Calculations with PET-OMat-S in UPET give the bulk modulus and transverse speed of sound of the 15 crystals of space group Cm shown in the table.

| crystal | bulk modulus (GPa) | transverse speed of sound (km/s) |
|---|---|---|
| ZrHf2Ti2N5 | 255.36 | 3.8 |
| Zn3Al3AsP2S3 | 70.69 | 3.4 |
| Nb3Co6AgW3 | 208.55 | 2.8 |
| Pb4Se3S5 | 26.55 | 1.5 |
| Ta2W4C3N3 | 356.10 | 4.0 |
| SiGe3Sn2 | 51.08 | 2.6 |
| Mg3Cd3Te5Se | 35.92 | 1.7 |
| Si5GeSnC3 | 87.36 | 3.9 |
| Al4In2P5N | 77.17 | 3.3 |
| AlIn4Sb5 | 40.00 | 1.9 |
| Ga6SbAs5 | 54.30 | 2.6 |
| Hf3Nb3C2N4 | 260.84 | 3.7 |
| Si2Ge7Sn3 | 51.91 | 2.6 |
| AlIn4As5 | 51.34 | 2.3 |
| TaNb3As2P2 | 176.60 | 3.5 |

In most cases the transverse speed of sound is higher where the bulk modulus is higher. Nb3Co6AgW3 departs from this: its bulk modulus is higher than that of Zn3Al3AsP2S3 (208.55 GPa against 70.69 GPa), yet its transverse speed of sound is lower (2.8 km/s against 3.4 km/s). The bulk modulus ranges from 26.55 GPa for Pb4Se3S5 to 356.10 GPa for Ta2W4C3N3.